The table lists the minimum optical phonon frequency and formation energy of 12 crystals of three elements, calculated with PET-OMAD-S in UPET. Unlike the other columns, the mean atomic mass is not calculated but taken from the formula.

```
crystal    structure  min. optical phonon at Γ (cm⁻¹)  formation energy (eV/atom)  mean atomic mass (u)
SiSnP2         I-42d                               55                       0.026                    52
Ag2SeBr6       Fm-3m                              -88                      -0.072                    86
TaW2Mo         F-43m                              165                      -0.095                   161
Al2CdPd      Heusler                               42                      -0.207                    68
Al2CuPd        P-3m1                              141                      -0.311                    56
Ga4Te3Se3         C2                               42                      -0.372                    90
ScAl3C3     P6_3/mmc                               84                      -0.377                    23
Al4SbP3          R3m                               52                      -0.407                    40
Nb2VC3         P-3m1                              127                      -0.562                    45
V3Ga3N8          P-6                              -38                      -0.589                    34
YCuAs2        P4/nmm                               48                      -0.875                    76
Li2AuCl3       P-3m1                              -84                      -1.123                    53
```

The minimum optical phonon frequency ranges from -88 cm⁻¹ for Ag2SeBr6 to 165 cm⁻¹ for TaW2Mo. The formation energy and the minimum optical phonon frequency show no clear relation in this table.

A reminder for the table of phonon frequencies: imaginary frequencies are written as negative numbers, and their presence means the structure is unstable in this form.